### Calculated Young's modulus and basal-plane lattice thermal conductivity at 300 K of crystals that contain selenium

Using UPET 0.3.1 with PET-OMat-S, Young's modulus and basal-plane lattice thermal conductivity at 300 K were computed for 7 crystals that contain selenium, and these values make up the table below.

| crystal | structure | Young's modulus (GPa) | basal-plane lattice thermal conductivity at 300 K (W/(m K)) |
|---|---|---|---|
| MgZn2SeS2 | I-4m2 | 68.15 | 12 |
| Li6SeS2 | I4/mmm | 69.99 | 7 |
| BeCd2Te2Se | I-4m2 | 51.36 | 7 |
| MgCd3Te2Se2 | P3m1 | 36.75 | 4 |
| Cd5Te4Se | R3m | 36.05 | 4 |
| MgCd5Te4Se2 | P3m1 | 35.54 | 3 |
| K6SeS2 | I4/mmm | 21.16 | 2 |

The basal-plane lattice thermal conductivity at 300 K ranges from 2 W/(m K) for K6SeS2 up to 12 W/(m K) for MgZn2SeS2. If the rows are compared pairwise, the one with the higher basal-plane lattice thermal conductivity at 300 K usually also has the higher Young's modulus. MgZn2SeS2 runs against this trend. Its basal-plane lattice thermal conductivity at 300 K is higher than that of Li6SeS2 (12 W/(m K) against 7 W/(m K)), yet its Young's modulus is lower (68.15 GPa against 69.99 GPa).